Crystals that contain rhodium compared by shear modulus, formation energy, density and Debye temperature

The table lists the shear modulus, formation energy, density and Debye temperature of 13 crystals that contain rhodium, calculated with PBEsol in the unnamed code.

```
crystal               shear modulus (GPa)  formation energy (eV/atom)  density (g/cm³)  elastic Debye temperature (K)
Rh2Ru (Immm)                        198.4                      0.0079            12.65                            550
Al4Rh3Ru (Im-3m)                    122.6                     -1.0259             8.21                            543
NbV5CoRh (Pmm2)                     106.3                     -0.2205             7.97                            513
AlRhRuMo (P4mm)                     127.3                     -0.4688             9.88                            498
Ti2Al2RhIrRu2 (I4mm)                113.3                     -0.9028             9.75                            472
Al5RhMo2 (P4/mmm)                    67.1                     -0.2324             6.06                            453
Al3Rh (P6_3/mmc)                     56.5                     -0.6380             5.05                            451
Rh2W (Cmcm)                         156.6                     -0.2395            15.30                            440
TiAl2Rh (P3m1)                       59.6                     -0.3842             5.60                            438
Al5RhWMo (P4/mmm)                    68.0                     -0.1624             7.30                            415
PtRhMo6 (Pm-3)                      100.9                     -0.0638            12.02                            392
RhW (WC type)                       118.5                     -0.0832            16.38                            368
Ta6RhIr (Pm-3)                      124.2                     -0.4018            17.17                            350
```

There is a general tendency for the shear modulus to increase with the density. Compare PtRhMo6 with Al4Rh3Ru: the density is 12.02 g/cm³ and 8.21 g/cm³ respectively, so PtRhMo6 has the higher density, yet its shear modulus is lower (100.9 GPa against 122.6 GPa).

The tendency also fails for RhW and AlRhRuMo. Although RhW has the higher density of the two (16.38 g/cm³, against 9.88 g/cm³ for AlRhRuMo), its shear modulus is lower: 118.5 GPa as opposed to 127.3 GPa. At 198.4 GPa, the shear modulus of Rh2Ru is the highest in the table. That of Al3Rh, 56.5 GPa, is the lowest. The mean shear modulus is 87.8 GPa over the 7 crystals that contain aluminium and 134.2 GPa over the remainder.